## Table of band gaps for crystals that contain zinc

The band gaps in this table belong to 8 crystals that contain zinc and result from calculations with LAK in VASP 6.6.1. Before these calculations, another method, PBE, relaxed the structures. The mean atomic mass is not a result of the calculations. It follows directly from the formula.

```
crystal     structure  band gap (eV)  mean atomic mass (u)
Zn4Te2SeS         R3m            1.1                  78.5
MgZnSiGeO6         R3            4.4                  28.6
ZnS          wurtzite            3.1                  48.7
ZnSnO3           C2/m            1.4                  46.4
CaNdTaZnO6      F-43m            0.0                  52.7
MgZn2Se3         P3m1            2.4                  65.3
Mg3Zn2O5         R-3m            3.1                  28.4
MgZnO2          P-4m2            2.6                  30.4
```

As the band gap rises, the mean atomic mass tends to fall. The tendency breaks for ZnS and MgZnO2. With 3.1 eV against 2.6 eV, the band gap of ZnS is larger, yet its mean atomic mass (48.7 u) is higher than that of MgZnO2 (30.4 u). Of all entries, MgZnSiGeO6 shows the largest band gap (4.4 eV) and CaNdTaZnO6 the smallest (0.0 eV).